Here we consider 9 crystals with the bcc structure and report their Fermi velocity and density of states near the Fermi level, which were calculated at the PBE level with VASP. Before these calculations, the crystal structures had been relaxed with PBEsol.

```
crystal	mean Fermi velocity (×10⁵ m/s)	DOS within 0.2 eV of the Fermi level (states/eV per atom)
Ca	3.074	1.540
V	4.074	1.714
Fe	4.140	0.944
Nb	5.707	1.487
Ta	6.111	1.304
Rb	7.304	0.892
Mo	8.051	0.616
K	8.385	0.724
In	15.281	0.452
```

- At one end of the range stands V, with a density of states near the Fermi level of 1.714 states/eV per atom, and at the other In, with 0.452 states/eV per atom.
- On the whole, the density of states near the Fermi level is lower where the Fermi velocity is higher, although the trend is not strict.
- An example of an exception is provided by V and Ca. The Fermi velocity is higher for V (4.074 ×10⁵ m/s) than for Ca (3.074 ×10⁵ m/s), but the density of states near the Fermi level is higher for V, at 1.714 states/eV per atom against 1.540 states/eV per atom.
- With Fermi velocities of 4.074 ×10⁵ m/s and 4.140 ×10⁵ m/s, V and Fe are almost alike in this respect, but their densities of states near the Fermi level, 1.714 states/eV per atom and 0.944 states/eV per atom, are clearly apart.